### Calculated density of states near the Fermi level and formation energy of crystals that contain gold

Calculations with r2SCAN in GPAW gave the density of states near the Fermi level and formation energy shown here. The table contains 9 crystals that contain gold. No calculation was needed for the mean atomic mass. The formula determines it.

\begin{tabular}{lrrr}
\hline
crystal & DOS within 0.2 eV of the Fermi level (states/eV per atom) & mean atomic mass (u) & formation energy (eV/atom) \\
\hline
CuAu2Sn (Heusler) & 0.3 & 144.05 & 0.043 \\
AlAuTe2 (P-3m1) & 0.3 & 119.79 & -0.118 \\
AlAu2 (I4/mmm) & 0.2 & 140.31 & -0.305 \\
Ag2Au7 (P-31m) & 0.2 & 177.17 & -0.042 \\
AgAu3Se2 (R-3m) & 0.5 & 142.79 & 0.083 \\
ZnAuAs (half-Heusler) & 0.2 & 112.42 & 0.079 \\
AgAu3Pd2 (C2/m) & 0.3 & 151.94 & -0.088 \\
NiAuSn (I4/mmm) & 0.6 & 124.79 & -0.067 \\
In4Au3Sn2 (P3m1) & 0.3 & 143.07 & -0.238 \\
\hline
\end{tabular}

The highest formation energy in the table belongs to AgAu3Se2, at 0.083 eV/atom. The lowest belongs to AlAu2, at -0.305 eV/atom. In this table, the density of states near the Fermi level does not follow the formation energy in any clear way.